Calculated values of the distance to the site's neighbours and change in volume per atom are reported for 18 point defects in crystals that contain selenium. SevenNet was used throughout, with SevenNet-0+D3(BJ) as the method.

```
crystal	crystal structure	defect	mean distance to neighbours (Å)	change in volume (%)
Bi3SbTe3Se3	Cm	Pb-doped, cell of 30 atoms	3.13	0.19
SbSeI	Pnma	Te-doped, cell of 24 atoms	2.99	-1.18
GaInTeSe	R3m	25% Pb	2.85	6.00
Bi3Sb3Te5Se4	P1	As-doped, cell of 30 atoms	2.84	-0.13
MnBi2Te2Se2	Cm	S-doped, cell of 28 atoms	2.77	-0.37
Mo4Te3Se2S3	P3m1	Sb-doped, cell of 36 atoms	2.71	-0.15
Sb4Te5Se	R3m	P-doped, cell of 40 atoms	2.70	-0.79
ZrSe2	CdI2 type	Cl-doped, +0.75% biaxial strain in the (0001) plane, cell of 27 atoms	2.69	0.04
Ga4Se3S	P3m1	Sn-doped, cell of 32 atoms	2.62	0.80
InBi3Se6	Cm	Ti-doped, cell of 30 atoms	2.61	-2.58
ZrHf3Te3Se5	Pm	P-doped, cell of 24 atoms	2.59	-0.03
Cd3HgTe2Se2	Pmm2	25% As, −1% biaxial strain in the (001) plane	2.58	-1.86
GaSe	P-6m2	As-doped, cell of 32 atoms	2.41	-0.05
Cd8Se3S5	P3m1	4.17% Al	2.41	-1.13
Ga4SeS3	P3m1	As-doped, cell of 32 atoms	2.40	1.18
Al4Se3S	P3m1	25% As	2.39	1.67
Ga8Se5S3	P3m1	P-doped, cell of 48 atoms	2.36	-0.04
Se	P3_221	5.56% P	2.30	-1.21
```

When the distance to the site's neighbours is compared with the change in volume per atom, no clear pattern emerges. The 5 crystals that contain gallium have a mean change in volume per atom of 1.58 %, compared with −0.58 % for the others. The largest change in volume per atom in the table is found for GaInTeSe with 25% Pb (6.00 %), and the smallest for Ti-doped InBi3Se6 (−2.58 %).